# Defect formation energy and maximum shift of a host atom of phosphorus vacancies in crystals that contain phosphorus

For 18 phosphorus vacancies in crystals that contain phosphorus, we calculated the defect formation energy and maximum shift of a host atom with r2SCAN in the unnamed code, and the results are gathered in the table below.

```
crystal      crystal structure                                               defect  defect formation energy (eV)  max. shift of a host atom (Å)
LiNiP2O7                    C2                          P vacancy, cell of 32 atoms                         10.83                          1.227
Ca3Zn2Cu2P4              P-3m1            P vacancy (3-fold site), cell of 32 atoms                          4.61                          0.049
Al4CdP4Se                  R3m            P vacancy (site 2 of 4), cell of 39 atoms                          4.56                          0.339
Al3AsP2                   P3m1            P vacancy (site 1 of 2), cell of 23 atoms                          4.51                          0.459
Al4GaP5                   Imm2  P vacancy (next to 3 Al and 1 Ga), cell of 29 atoms                          4.48                          0.314
TaNbP2                      Cm            P vacancy (site 6 of 6), cell of 35 atoms                          4.44                          0.053
Al5Ga3AsP7                 R3m            P vacancy (site 3 of 7), cell of 47 atoms                          4.03                          0.449
Ga4AsP3                   Amm2            P vacancy (site 2 of 2), cell of 31 atoms                          3.78                          0.451
Al3B2AsP4                  R3m            P vacancy (site 3 of 4), cell of 39 atoms                          3.57                          0.291
GaNi7P2                 I4/mmm                          P vacancy, cell of 49 atoms                          3.37                          0.083
GaInAsP                   Pmm2           P vacancy (next to 4 Ga), cell of 23 atoms                          3.14                          0.948
AlGa2In2P5                  Cm  P vacancy (next to 2 Ga and 2 In), cell of 29 atoms                          3.13                          0.484
Ga4In3As2P5                 Cm            P vacancy (site 3 of 5), cell of 27 atoms                          2.95                          0.470
In5Sb2P3                   R3m            P vacancy (site 3 of 3), cell of 29 atoms                          2.78                          0.517
Ca3As2P                  P-62m                          P vacancy, cell of 35 atoms                          2.26                          0.212
Cu4SnP10                   R3m            P vacancy (site 4 of 4), cell of 29 atoms                          2.22                          0.426
Ga4PN3                   P-43m                          P vacancy, cell of 63 atoms                          1.91                          0.186
WP2                       C2/m            P vacancy (6-fold site), cell of 35 atoms                          1.71                          0.119
```

For the defect formation energy, the two extremes are the P vacancy in LiNiP2O7, at 10.83 eV, and the P vacancy in WP2, at 1.71 eV. For this set of crystals, the maximum shift of a host atom and the defect formation energy vary without any clear link between them.